Point defects in crystals that contain caesium: maximum shift of a host atom and maximum gap near the Fermi level

This table holds calculated maximum shift of a host atom and maximum gap near the Fermi level for 14 point defects in crystals that contain caesium. The method was PBEsol, and the program was GPAW.

```
crystal      crystal structure                                                      defect  max. shift of a host atom (Å)  max. gap near the Fermi level (eV)
CsCl                 rock salt                            H interstitial, cell of 33 atoms                          0.033                                 2.4
CsRbPdCl6                F-43m                                Rb vacancy, cell of 35 atoms                          0.081                                 1.3
CsRb3H4                  Pm-3m                         Cs-on-Rb antisite, cell of 32 atoms                          0.082                                 2.1
CsGaTe2                   C2/c                 Cs vacancy (10-fold site), cell of 31 atoms                          0.084                                 1.4
CsRbTeSe4                   Cm           Te-on-Se antisite (site 2 of 2), cell of 28 atoms                          0.134                                 0.7
Cs2SiAsP                  Ima2                          P-on-Si antisite, cell of 30 atoms                          0.152                                 0.5
Cs3Rb2I3Br2             I4/mmm  Br-on-I antisite (next to 2 Cs and 4 Rb), cell of 30 atoms                          0.172                                 3.7
Cs2SnI5Br                 I4mm                   I vacancy (site 2 of 2), cell of 35 atoms                          0.240                                 1.7
CsTlICl                   P4mm                         Cs-on-Tl antisite, cell of 32 atoms                          0.314                                 2.6
Cs2SiAs2                  Ibam                                Cs vacancy, cell of 29 atoms                          0.315                                 1.1
Cs2HF                     R-3m                                Cs vacancy, cell of 27 atoms                          0.332                                 3.3
CsCaH3        cubic perovskite                           Li interstitial, cell of 41 atoms                          0.376                                 2.8
Cs2GeCl6                 Fm-3m                                Ge vacancy, cell of 35 atoms                          0.715                                 0.7
CsBr                 CsCl type                           Br interstitial, cell of 33 atoms                          0.772                                 2.6
```

The maximum gap near the Fermi level and the maximum shift of a host atom show no clear relation in this table. Top of the range in maximum gap near the Fermi level: the Br-on-I antisite in Cs3Rb2I3Br2, 3.7 eV. Bottom: the P-on-Si antisite in Cs2SiAsP, 0.5 eV. Mean maximum gap near the Fermi level: 2.7 eV for the 3 crystals that contain hydrogen, 1.7 eV for the others.